**Crystals of space group P1 that contain gallium, with band gaps**

We calculated the band gaps of 9 crystals of space group P1 that contain gallium with r2SCAN, using GPAW. The table collects the results. The column with the mean atomic mass needs no calculation. The formula fixes it.

```
crystal         band gap (eV)  mean atomic mass (u)
HfZn3AlGa2              0.000                 77.29
AlGa10InSb8As4          0.276                 88.03
Al2GaInSb4              0.744                 90.69
AlGaInSb3               0.775                 96.13
AlGa5Sb2As4             0.849                 76.57
GaAlAs2                 1.499                 61.64
Ga2TeSe2                1.594                 85.00
Al5Ga3As8               1.753                 58.97
AlGaIn2S6               1.970                 51.87
```

Crystals with a higher mean atomic mass mostly have a smaller band gap. HfZn3AlGa2 and AlGaInSb3 are one counterexample. The mean atomic mass of AlGaInSb3 (96.13 u) is higher than that of HfZn3AlGa2 (77.29 u), but the band gap of AlGaInSb3 (0.775 eV) is larger than that of HfZn3AlGa2 (0.000 eV). Same mean atomic mass within a small margin, 77.29 u for HfZn3AlGa2 and 76.57 u for AlGa5Sb2As4, but a clear gap in band gap: 0.000 eV and 0.849 eV. The band gap ranges from 0.000 eV for HfZn3AlGa2 up to 1.970 eV for AlGaIn2S6.